Crystals that contain aluminium and their band gaps

We calculated the band gaps of 9 crystals that contain aluminium with PBE+D3(BJ), using GPAW 26.7.0, and the results are collected in the table. The structures used here were not relaxed with the same method. They had been relaxed earlier with PBEsol. Unlike the other columns, the mean atomic mass needs no calculation beyond the chemical formula. Whether all of these crystals can be made is not something such calculations reveal. Some of them exist only on paper.

| crystal | structure | band gap (eV) | mean atomic mass (u) |
|---|---|---|---|
| AlGa2BAs4 | P3m1 | 0.00 | 59.62 |
| AlGa2InSb4 | Pm | 0.00 | 96.04 |
| Ca2AlSb | Amm2 | 0.00 | 57.22 |
| AlGaIn6N8 | Pm | 0.17 | 56.11 |
| AlIn2N3 | P3m1 | 0.23 | 49.77 |
| Al5As2P3 | Cm | 1.43 | 37.77 |
| AlGa2N3 | P3m1 | 2.50 | 34.74 |
| Al2GaInO6 | Pm | 2.61 | 33.45 |
| AlN | rock salt | 4.57 | 20.49 |

There is an inverse tendency here: a larger band gap usually comes with a lower mean atomic mass.